Table of surface energy and mean nearest-neighbour distance for films that contain copper

The following table gives calculated surface energy and mean nearest-neighbour distance for 10 films that contain copper. The calculations used PET-OMAD-S as implemented in UPET.

```
crystal        crystal structure    film  surface energy (J/m²)  mean nearest-neighbour distance (Å)
CuIr(11-20)              WC type   4.0 Å                   2.60                               2.4688
AlCu3(010)                P2_1/m   6.7 Å                   1.74                               2.4492
Cu2Pt(010)                P2_1/m   5.4 Å                   2.07                               2.4750
CuAu4(001)                  C2/m  17.5 Å                   1.00                               2.6652
CuAsS(100)                  Pnma   5.7 Å                   0.43                               2.2128
GaCuTeSe(010)                 Cc   8.2 Å                   0.35                               2.4062
CuI(110)             zinc blende  18.9 Å                   0.16                               2.5533
Al4CuPt(100)                I422   6.1 Å                   1.48                               2.4886
GaCuO2(11-20)           P6_3/mmc   6.0 Å                   0.99                               1.8465
TiCu(100)                 P4/nmm   6.2 Å                   2.29                               2.5315
```

Among the crystals listed, CuAu4(001) has the largest mean nearest-neighbour distance, at 2.6652 Å, and GaCuO2(11-20) the smallest mean nearest-neighbour distance, at 1.8465 Å. Across the table, the surface energy and the mean nearest-neighbour distance vary without a recognizable connection. A close match in surface energy between CuAu4(001) (1.00 J/m²) and GaCuO2(11-20) (0.99 J/m²) does not extend to the mean nearest-neighbour distance, which is 2.6652 Å and 1.8465 Å respectively.